Calculated outward shift of the neighbours, defect formation energy and maximum shift of a host atom of aluminium vacancies

In this example, 10 aluminium vacancies are compared. Their outward shift of the neighbours, defect formation energy and maximum shift of a host atom were calculated with PBEsol, using the unnamed code.

```
crystal	crystal structure	defect	mean outward shift of neighbours (Å)	defect formation energy (eV)	max. shift of a host atom (Å)
AlGa3P2N2	Cm	Al vacancy, cell of 31 atoms	0.25	3.78	0.56
MnAl2Ni	P4/mmm	Al vacancy, cell of 31 atoms	-0.08	2.93	0.11
LiAl5O8	Pmna	Al vacancy (site 3 of 3), cell of 27 atoms	0.17	12.37	0.25
TiNbAl2Ru4	R-3m	Al vacancy, cell of 31 atoms	0.00	5.28	0.04
AlSb	zinc blende	Al vacancy, cell of 53 atoms	-0.28	2.21	0.28
Al10WMo	P312	Al vacancy (site 2 of 5), cell of 35 atoms	-0.04	2.08	0.13
TaAlCu	Amm2	Al vacancy (next to 2 Al, 4 Cu and 6 Ta), cell of 35 atoms	-0.05	3.22	0.17
Ti2NbAl9	C2/m	Al vacancy (site 5 of 5), cell of 35 atoms	-0.03	2.75	0.11
Al3Rh2Ru	P4/mmm	Al vacancy (14-fold site), cell of 23 atoms	-0.02	4.22	0.06
Al4NiPt3	R3	Al vacancy (next to 6 Al, 2 Ni and 5 Pt), −0.5% biaxial strain in the (0001) plane, cell of 31 atoms	-0.02	3.19	0.06
```

Of all crystals in the table, the Al vacancy in AlGa3P2N2 has the largest maximum shift of a host atom, 0.56 Å, while the Al vacancy in TiNbAl2Ru4 has the smallest maximum shift of a host atom, 0.04 Å. From these values, no clear connection between defect formation energy and maximum shift of a host atom can be drawn.

The defect energies are given for neutral defects, with atoms exchanged with the pure elements.